Crystals of space group R-3m and their calculated formation energy and volume per atom

Calculated values of formation energy and volume per atom are given below for 11 crystals of space group R-3m. All were obtained with PW91 using SIESTA.

| crystal | formation energy (eV/atom) | volume per atom (Å³) |
|---|---|---|
| Y2Al5InN8 | -1.1689 | 10.7 |
| ScGaN2 | -1.1693 | 10.7 |
| ZrWN2 | -1.0656 | 11.2 |
| HfNbN2 | -1.6220 | 11.4 |
| Co3Cu3Sn2 | 0.1903 | 13.9 |
| YInN2 | -0.9531 | 14.0 |
| Li5Zn2 | -0.1064 | 15.7 |
| Zn12WMo | 0.0515 | 16.1 |
| Li5Cd2 | -0.2086 | 18.1 |
| Li5Zr2 | 0.3597 | 19.8 |
| La2GaAgAu4 | -0.5683 | 22.2 |

The volume per atom of Co3Cu3Sn2 (13.9 Å³) is nearly the same as that of YInN2 (14.0 Å³), but the formation energy differs clearly: 0.1903 eV/atom against -0.9531 eV/atom. The formation energy is mostly higher where the volume per atom is larger. An exception is formed by La2GaAgAu4 and Co3Cu3Sn2: the volume per atom of La2GaAgAu4 (22.2 Å³) is larger than that of Co3Cu3Sn2 (13.9 Å³), yet its formation energy (-0.5683 eV/atom) is lower than that of Co3Cu3Sn2 (0.1903 eV/atom). The mean volume per atom amounts to 11.6 Å³ among the 5 crystals that contain nitrogen and to 17.6 Å³ among the rest.